The table lists elastic constant C13, formation energy and elastic constant C12 for 16 crystals of space group P4/mmm, calculated with PBEsol in VASP 6.6.1.

```
crystal    C13 (GPa)  formation energy (eV/atom)  C12 (GPa)
MgInHC            53                       0.515      47.91
NiAg             142                       0.277     101.04
Al2SbP            42                      -0.009      93.80
FeCo2Pt3         180                      -0.115     106.91
TiMo3            148                      -0.124     156.81
Zn3Ni2Cu         149                      -0.212     101.07
ZnNiPt2          191                      -0.307     191.11
NbCo2Ir          198                      -0.356     240.12
RbMg4As2P          9                      -0.634      14.66
ZrHfGe2           37                      -0.729     141.61
Ca2MgAsN          35                      -1.052      17.70
NbTeF2            20                      -1.768      20.46
Zr2CO             88                      -1.838     212.01
TaAlPb2O6        118                      -2.306     111.55
BaTi2SnO6        117                      -2.764     123.83
Ba2HfNbO6         95                      -3.206      90.82
```

The highest elastic constant C12 in the table belongs to NbCo2Ir (240.12 GPa), the lowest to RbMg4As2P (14.66 GPa). On the whole, elastic constant C13 and elastic constant C12 rise together in this table: where the elastic constant C13 is higher, the elastic constant C12 is mostly higher too. The tendency does not hold for FeCo2Pt3 and Zr2CO. Although the elastic constant C13 of FeCo2Pt3 is higher (180 GPa compared with 88 GPa), its elastic constant C12 of 106.91 GPa is lower than the 212.01 GPa of Zr2CO. Likewise, NiAg has the higher elastic constant C13 when set against ZrHfGe2, at 142 GPa versus 37 GPa, while its elastic constant C12, at 101.04 GPa, is lower than the 141.61 GPa of ZrHfGe2. Of the crystals in the table, 3 contain magnesium. Their mean elastic constant C12 is 26.76 GPa, against 130.09 GPa for the others. Whether every crystal considered here can be made is not something these calculations can establish, and some exist only on paper.